**Point defects in crystals that contain silver, calculated density of states near the Fermi level, change in volume per atom, substitution energy and distance to the site's neighbours**

For 10 point defects in crystals that contain silver, density of states near the Fermi level, change in volume per atom, substitution energy and distance to the site's neighbours were calculated with r2SCAN, using the unnamed code.

<table>
<tr><th>crystal</th><th>crystal structure</th><th>defect</th><th>DOS within 0.4 eV of the Fermi level (states/eV per atom)</th><th>change in volume (%)</th><th>substitution energy (eV)</th><th>mean distance to neighbours (Å)</th></tr>
<tr><td>LiAg2Sn</td><td>Heusler</td><td>In-doped, cell of 32 atoms</td><td>0.2</td><td>-0.4</td><td>-0.2</td><td>2.85</td></tr>
<tr><td>Ag5HgSn2</td><td>Pm</td><td>In-doped, cell of 32 atoms</td><td>0.2</td><td>-0.4</td><td>-0.4</td><td>3.01</td></tr>
<tr><td>Ag</td><td>P6_3/mmc</td><td>Li-doped, cell of 36 atoms</td><td>0.3</td><td>-0.4</td><td>-0.5</td><td>2.88</td></tr>
<tr><td>AgAu7</td><td>Fm-3m</td><td>Pd-doped, cell of 32 atoms</td><td>0.3</td><td>-0.6</td><td>-0.3</td><td>2.89</td></tr>
<tr><td>AgAu3</td><td>I4/mmm</td><td>In-doped, cell of 32 atoms</td><td>0.3</td><td>0.6</td><td>-0.4</td><td>2.93</td></tr>
<tr><td>BaMgAgGe2</td><td>I-4m2</td><td>Zn-doped, cell of 45 atoms</td><td>0.3</td><td>0.1</td><td>0.6</td><td>2.72</td></tr>
<tr><td>Ag3BiTe4</td><td>C2/m</td><td>S-doped, cell of 24 atoms</td><td>0.4</td><td>-2.5</td><td>0.0</td><td>2.85</td></tr>
<tr><td>AgPd2Sn</td><td>P4/mmm</td><td>Pt-doped, cell of 32 atoms</td><td>0.5</td><td>0.1</td><td>0.1</td><td>2.84</td></tr>
<tr><td>TiAg</td><td>P4/nmm</td><td>Mn-doped, cell of 32 atoms</td><td>0.5</td><td>-0.3</td><td>0.6</td><td>2.85</td></tr>
<tr><td>AgPt3</td><td>Cu3Au type</td><td>Au-doped, cell of 32 atoms</td><td>0.8</td><td>0.5</td><td>0.2</td><td>2.83</td></tr>
</table>

The substitution energy and the distance to the site's neighbours tend to move in opposite directions: a higher substitution energy mostly comes with a smaller distance to the site's neighbours. An exception: Mn-doped TiAg has a higher substitution energy than Pt-doped AgPd2Sn (0.6 eV against 0.1 eV), while its distance to the site's neighbours is larger (2.85 Å against 2.84 Å).

The defects are neutral. Their energies refer to atoms exchanged with the pure elements.